We calculated the shear modulus, formation energy and mean nearest-neighbour distance of 10 crystals of space group Imm2 with PET-OMAD-S. The runs were done in UPET. The table below collects the results.

| crystal | shear modulus (GPa) | formation energy (eV/atom) | mean nearest-neighbour distance (Å) |
|---|---|---|---|
| Mg4Cd4TeSe3S4 | 14.7 | -0.901 | 2.5187 |
| Zr8Te3SeN8 | 68.6 | -1.621 | 2.3181 |
| AlIn2SbAs2 | 25.7 | -0.182 | 2.5975 |
| ZnCd4Se3S2 | 17.1 | -0.613 | 2.4804 |
| NbSbAs2I2 | 11.8 | -0.180 | 2.6925 |
| In3BiTe4Se2 | 13.3 | -0.187 | 2.9767 |
| ZrHfNbN3 | 139.5 | -1.713 | 2.2139 |
| Ti5Mo2C3N4 | 155.6 | -1.221 | 2.1025 |
| Al2Ga2InP5 | 39.3 | -0.416 | 2.3831 |
| NbAg3Se4 | 8.8 | -0.226 | 2.5038 |

A higher formation energy usually goes with a larger mean nearest-neighbour distance in this set. The trend does not hold for Al2Ga2InP5 and Mg4Cd4TeSe3S4. Al2Ga2InP5 has a formation energy of -0.416 eV/atom, which is higher than the -0.901 eV/atom of Mg4Cd4TeSe3S4. Its mean nearest-neighbour distance of 2.3831 Å is still smaller than the 2.5187 Å of Mg4Cd4TeSe3S4.